Here 12 point defects in crystals that contain tin are listed with outward shift of the neighbours and defect formation energy. These values were calculated in VASP with r2SCAN+D3(BJ).

| crystal | crystal structure | defect | mean outward shift of neighbours (Å) | defect formation energy (eV) |
|---|---|---|---|---|
| GeSnS4 | P3m1 | Sn-on-Ge antisite, cell of 24 atoms | 0.10 | −0.750 |
| Pt2SnSe6 | P-3m1 | Se vacancy (site 1 of 3), cell of 35 atoms | 0.05 | 2.159 |
| ZrTaSnSe6 | P3m1 | Sn-on-Zr antisite, cell of 36 atoms | 0.03 | 3.987 |
| PtSnS4 | P-3m1 | S vacancy (next to 3 Pt), cell of 23 atoms | 0.02 | 2.433 |
| PtSnSe4 | P-3m1 | Sn-on-Se antisite (next to 3 Sn), cell of 24 atoms | 0.00 | 1.675 |
| Sn2SeS3 | P3m1 | Se vacancy, cell of 23 atoms | 0.00 | 1.690 |
| ZrSnSeS3 | P3m1 | S-on-Sn antisite, cell of 24 atoms | 0.00 | 3.196 |
| MgSn3O4 | I4mm | O vacancy, cell of 31 atoms | −0.02 | 4.823 |
| TiSnTe2Se2 | Pm | Se vacancy (next to 2 Sn and 1 Ti), cell of 23 atoms | −0.03 | 1.467 |
| HfSnSe4 | P-3m1 | Sn vacancy, cell of 23 atoms | −0.04 | 3.121 |
| ZrHfSnSe6 | P3m1 | Sn vacancy, cell of 35 atoms | −0.08 | 4.913 |
| HfSnTe3S | Pm | S-on-Sn antisite, cell of 24 atoms | −0.13 | 1.351 |

Across this table, knowing the outward shift of the neighbours of a crystal says little about its defect formation energy. The mean outward shift of the neighbours is −0.08 Å for crystals that contain hafnium. There are 3 of them. The remaining crystals average 0.02 Å. The outward shift of the neighbours ranges from −0.13 Å for the S-on-Sn antisite in HfSnTe3S to 0.10 Å for the Sn-on-Ge antisite in GeSnS4. The defects are neutral. Their energies refer to atoms exchanged with the pure elements.